Using SIESTA, the work function and density of states near the Fermi level of 15 films that contain hafnium were calculated with PBEsol. The results are set out in the table below. All structures had first been relaxed with r2SCAN, and the calculations were then done on them.

<table>
<tr><th>crystal</th><th>crystal structure</th><th>film</th><th>work function (eV)</th><th>DOS within 0.2 eV of the Fermi level (states/eV per atom)</th></tr>
<tr><td>ZrHfN2(010)</td><td>Pmmn</td><td>6.8 Å</td><td>2.1</td><td>0.32</td></tr>
<tr><td>HfTaN2(11-20)</td><td>P-6m2</td><td>6.0 Å</td><td>3.7</td><td>0.44</td></tr>
<tr><td>HfNiGe2(100)</td><td>Pmn2_1</td><td>3.9 Å</td><td>4.8</td><td>0.51</td></tr>
<tr><td>ZrHfCo4Si4(010)</td><td>C2/m</td><td>3.7 Å</td><td>4.5</td><td>0.95</td></tr>
<tr><td>HfTa2Ge6(001)</td><td>C222</td><td>20.5 Å</td><td>4.2</td><td>0.47</td></tr>
<tr><td>HfGe2(001)</td><td>Cmcm</td><td>9.4 Å</td><td>4.2</td><td>0.34</td></tr>
<tr><td>Hf4N3(100)</td><td>I4/mmm</td><td>11.2 Å</td><td>2.5</td><td>0.46</td></tr>
<tr><td>HfNi3(0001)</td><td>R-3m</td><td>19.0 Å</td><td>4.3</td><td>0.25</td></tr>
<tr><td>HfTi3(0001)</td><td>P6_3/mmc</td><td>7.0 Å</td><td>3.9</td><td>1.93</td></tr>
<tr><td>HfTiNbN3(11-20)</td><td>P3m1</td><td>6.2 Å</td><td>3.0</td><td>0.49</td></tr>
<tr><td>ZrHfSn(10-10)</td><td>P-62m</td><td>13.3 Å</td><td>3.5</td><td>0.89</td></tr>
<tr><td>Hf2CN(11-20)</td><td>R-3m</td><td>6.4 Å</td><td>3.0</td><td>0.40</td></tr>
<tr><td>HfAl2(10-10)</td><td>P6_3/mmc</td><td>9.0 Å</td><td>3.6</td><td>0.48</td></tr>
<tr><td>BaHfAs2(11-20)</td><td>R-3m</td><td>6.0 Å</td><td>3.0</td><td>0.60</td></tr>
<tr><td>Hf2TiC3(110)</td><td>I4/mmm</td><td>6.8 Å</td><td>3.9</td><td>0.20</td></tr>
</table>

Knowing the work function of a crystal in this table tells us little about its density of states near the Fermi level. The density of states near the Fermi level ranges from 0.20 states/eV per atom for Hf2TiC3(110) to 1.93 states/eV per atom for HfTi3(0001).